Results for crystals of space group P3m1 that contain nitrogen: densities of states near the Fermi level

We calculated the densities of states near the Fermi level of 9 crystals of space group P3m1 that contain nitrogen with PBE in FLEUR and give the results in the table. The crystal structures were relaxed beforehand with PBEsol, a different method from the one used for these values. The mean atomic mass needs no calculation of the crystal. It is fixed by the chemical formula.

| crystal | mean atomic mass (u) | DOS within 0.2 eV of the Fermi level (states/eV per atom) |
|---|---|---|
| In2AsN | 79.6 | 0.19 |
| TaNbN2 | 75.5 | 0.25 |
| TaMo2CN2 | 68.8 | 0.33 |
| TaNb2CN2 | 67.8 | 0.39 |
| Ti2TaWN4 | 64.6 | 0.40 |
| HfTiMoN3 | 60.7 | 0.51 |
| TiVMoN3 | 39.5 | 0.51 |
| Ti2MoCN2 | 38.6 | 0.46 |
| NbAlCN | 36.5 | 0.64 |

In most cases a crystal whose mean atomic mass is higher than another's has a density of states near the Fermi level that is lower. This does not hold for HfTiMoN3 against Ti2MoCN2. With 60.7 u its mean atomic mass is higher than the 38.6 u of Ti2MoCN2, but its density of states near the Fermi level is higher: 0.51 states/eV per atom compared with 0.46 states/eV per atom. The mean density of states near the Fermi level is 0.34 states/eV per atom for the 4 crystals that contain tantalum and 0.46 states/eV per atom for those that do not. No crystal here has a density of states near the Fermi level above that of NbAlCN, which is 0.64 states/eV per atom, and none has one below that of In2AsN, which is 0.19 states/eV per atom.

Calculations of this kind do not show whether all of these crystals can be made. Some of them exist only on paper.